Grüneisen parameter, entropy at 298 K and elastic constant C11 of crystals with the rock-salt structure

Listed are 12 crystals with the rock-salt structure. For each, Grüneisen parameter, entropy at 298 K and elastic constant C11 were calculated with PET-OMAD-S, using UPET 0.3.1.

```
crystal  Grüneisen parameter at 300 K  entropy at 298 K (J/(K·mol of atoms))  C11 (GPa)
ZnO                              2.58                                     24        239
LiCl                             2.05                                     29         62
InAs                             1.91                                     46        151
HfC                              1.74                                     21        514
KCl                              1.63                                     42         41
RbCl                             1.56                                     48         38
NaCl                             1.54                                     36         54
CaO                              1.53                                     21        218
HfN                              1.50                                     22        582
MgTe                             1.42                                     41        104
YAs                              1.36                                     34        197
TiB                              1.24                                     16        404
```

In most cases, the higher the entropy at 298 K, the lower the elastic constant C11. One exception: entropy at 298 K is 46 J/(K·mol of atoms) for InAs and 36 J/(K·mol of atoms) for NaCl, while elastic constant C11 is 151 GPa for InAs and 54 GPa for NaCl, so the elastic constant C11 of InAs is higher despite its higher entropy at 298 K. In the series LiCl 62 GPa, NaCl 54 GPa, KCl 41 GPa, RbCl 38 GPa, one element is replaced by the next heavier member of its group, and elastic constant C11 falls at each step.